## Minimum optical phonon frequency, c-axis thermal expansion coefficient at 300 K, lattice parameter c and Grüneisen parameter for a set of crystals with the hcp structure

Calculations with UPET at the PET-OMAD-S level furnish the minimum optical phonon frequency, c-axis thermal expansion coefficient at 300 K, lattice parameter c and Grüneisen parameter of the 7 crystals with the hcp structure collected in the following table.

```
crystal  min. optical phonon at Γ (cm⁻¹)  c-axis thermal expansion coefficient at 300 K (×10⁻⁶/K)  c (Å)  Grüneisen parameter at 300 K
Tc                                129.45                                                     7.04  4.361                          2.45
Ru                                207.04                                                     9.45  4.244                          1.97
Be                                466.24                                                    10.62  3.551                          1.37
Lu                                 65.84                                                    13.14  5.447                          0.94
Sr                                 42.08                                                    20.95  6.854                          1.04
Pb                                 20.99                                                    32.56  5.739                          3.01
Na                                 56.64                                                    49.74  6.063                          1.08
```

The lattice parameter c and the minimum optical phonon frequency broadly move in opposite directions: where the one is larger, the other is usually lower. Compare Sr with Pb: the lattice parameter c is larger for Sr (6.854 Å, against 5.739 Å), whereas the minimum optical phonon frequency is higher (42.08 cm⁻¹, against 20.99 cm⁻¹). The minimum optical phonon frequency is highest for Be, with 466.24 cm⁻¹, and lowest for Pb, with 20.99 cm⁻¹.